Table of work function and density of states near the Fermi level for sheets that contain selenium

For 6 sheets that contain selenium, the work function and density of states near the Fermi level were computed with PBE, using Quantum ESPRESSO. The results are given in the table. The crystal structures had been relaxed with PBE+D3(BJ) before these calculations.

```
crystal                     form  work function (eV)  DOS within 0.2 eV of the Fermi level (states/eV per atom)
TaSe2    turned 180°, Se over Ta                5.38                                                      0.802
NbSe2                   2 layers                4.98                                                      0.568
GeSe2    turned 180°, Se over Se                5.51                                                      0.302
HfSnSe4                 3 layers                5.81                                                      0.228
PtSe2                   5 layers                4.78                                                      0.200
NbSbSe4                 3 layers                5.27                                                      0.192
```

Sorting the table by density of states near the Fermi level does not bring the work function into any recognizable order.